## Computed basal-plane product of resistivity and mean free path and formation energy of crystals of space group R-3m

For 16 crystals of space group R-3m I computed basal-plane product of resistivity and mean free path and formation energy at the PBEsol level in VASP 6.6.1. The table gives the values.

```
crystal  basal-plane product of resistivity and mean free path (×10⁻¹⁶ Ω m²)  formation energy (eV/atom)
AgW3                                                                    10.0                       0.462
AuPt                                                                     7.2                       0.027
Ta2Nb3                                                                   5.2                      -0.008
Zr3Mo2                                                                  13.8                      -0.033
TiW4                                                                    10.3                      -0.108
Al2NiAg                                                                  9.5                      -0.247
GaInTe2                                                                 11.9                      -0.251
ZrMoSi2                                                                 11.1                      -0.297
Li3Ga2                                                                  14.2                      -0.339
Nb2GaC                                                                  11.8                      -0.541
ZrHfC2                                                                  30.6                      -0.982
Sc2GeTe                                                                 37.0                      -1.068
Ti2AlN                                                                  16.3                      -1.240
Sc2GeSe                                                                 29.4                      -1.298
Sc2GeS                                                                  22.4                      -1.415
LaHfN2                                                                  12.3                      -1.781
```

On the whole, a larger basal-plane product of resistivity and mean free path goes with a lower formation energy in this table. ZrHfC2 and LaHfN2 are an exception. ZrHfC2 has the larger basal-plane product of resistivity and mean free path (30.6 ×10⁻¹⁶ Ω m² against 12.3 ×10⁻¹⁶ Ω m²). Yet its formation energy is higher, at -0.982 eV/atom against -1.781 eV/atom. Another exception concerns Zr3Mo2 and ZrMoSi2: Zr3Mo2 has the larger basal-plane product of resistivity and mean free path (13.8 ×10⁻¹⁶ Ω m² against 11.1 ×10⁻¹⁶ Ω m²), yet its formation energy is higher than that of ZrMoSi2 (-0.033 eV/atom against -0.297 eV/atom). Of all the crystals, Sc2GeTe has the largest basal-plane product of resistivity and mean free path, at 37.0 ×10⁻¹⁶ Ω m², and Ta2Nb3 has the smallest, at 5.2 ×10⁻¹⁶ Ω m². For the series Sc2GeS 22.4 ×10⁻¹⁶ Ω m², Sc2GeSe 29.4 ×10⁻¹⁶ Ω m², Sc2GeTe 37.0 ×10⁻¹⁶ Ω m², in which one element moves down its group, I find that the basal-plane product of resistivity and mean free path increases steadily.